You'll find 6 point defects in crystals that contain gallium listed below together with their maximum shift of a host atom, defect formation energy, density of states near the Fermi level and outward shift of the neighbours, each calculated with r2SCAN+rVV10 using the unnamed code.

```
crystal      crystal structure                                      defect  max. shift of a host atom (Å)  defect formation energy (eV)  DOS within 0.4 eV of the Fermi level (states/eV per atom)  mean outward shift of neighbours (Å)
Li2Ga4PtRh                R-3m         Rh-on-Li antisite, cell of 32 atoms                            0.0                        -0.230                                                       0.30                                 0.000
GaFe3Co4                P4/mmm  Fe vacancy (site 3 of 3), cell of 31 atoms                            0.0                         3.616                                                       0.51                                -0.006
GaGe3BiTe6                 R3m  Ge vacancy (site 2 of 3), cell of 32 atoms                            0.2                         0.790                                                       0.32                                -0.017
ThGa                      Pnma  Th vacancy (site 2 of 2), cell of 31 atoms                            0.1                         2.381                                                       0.82                                -0.021
SrGa2NiPt               P4/nmm                Ni vacancy, cell of 29 atoms                            0.1                         0.497                                                       0.47                                -0.087
Al3GaIn2As6               C2/m                In vacancy, cell of 35 atoms                            0.6                         1.165                                                       0.34                                -0.112
```

Broadly, the larger the outward shift of the neighbours, the smaller the maximum shift of a host atom, though the rule is not strict. There are exceptions, such as the Ge vacancy in GaGe3BiTe6 compared with the Ni vacancy in SrGa2NiPt. The outward shift of the neighbours is larger for the Ge vacancy in GaGe3BiTe6, at -0.017 Å rather than -0.087 Å, and yet the maximum shift of a host atom is larger, at 0.2 Å rather than 0.1 Å. The outward shift of the neighbours is largest for the Rh-on-Li antisite in Li2Ga4PtRh, at 0.000 Å, and smallest for the In vacancy in Al3GaIn2As6, at -0.112 Å.

The defects are all neutral, and their energies refer to atoms exchanged with the pure elements.